Below are 12 crystals that contain platinum. For each, the degree of spin polarisation near the Fermi level, maximum atomic spin moment and density of states near the Fermi level were calculated. The calculations used PBEsol in FLEUR MaX-R8.1. Relaxation of the structures was done first, with LDA.

| crystal | degree of spin polarisation (%) | max. spin moment of an atom (μB) | DOS within 0.2 eV of the Fermi level (states/eV per atom) |
|---|---|---|---|
| CoNi4Pt2Ru (Pmmm) | 29.05 | 1.704 | 1.5 |
| Fe3Co4Pt (I4/mmm) | 44.92 | 2.803 | 0.7 |
| Fe2NiPdPt2 (Cm) | 49.39 | 2.957 | 0.9 |
| Fe3Ni4Pt (I4/mmm) | 50.05 | 2.853 | 0.7 |
| FeNi2Pt (Pmmm) | 51.44 | 2.793 | 1.0 |
| FeNiPt2 (P4/mmm) | 53.32 | 3.069 | 0.8 |
| CoNi4PdPt2 (Pmmm) | 55.02 | 1.838 | 1.3 |
| Fe3Pd4Pt (I4/mmm) | 58.59 | 3.128 | 0.7 |
| NiPt (R-3m) | 62.05 | 0.791 | 1.4 |
| FeCoNi4Pt2 (Pmmm) | 64.98 | 2.907 | 1.2 |
| Ni6Pt (C2/m) | 74.24 | 0.694 | 1.6 |
| FePt (CsCl type) | 80.92 | 2.898 | 1.4 |

Where the maximum atomic spin moment is larger, the density of states near the Fermi level is mostly lower. Fe2NiPdPt2 is an exception. Its maximum atomic spin moment is larger than that of Fe3Co4Pt, 2.957 μB against 2.803 μB. Yet its density of states near the Fermi level is higher, 0.9 states/eV per atom against 0.7 states/eV per atom. Fe3Ni4Pt and FePt have nearly the same maximum atomic spin moment, 2.853 μB and 2.898 μB. Their density of states near the Fermi level differs clearly, 0.7 states/eV per atom against 1.4 states/eV per atom.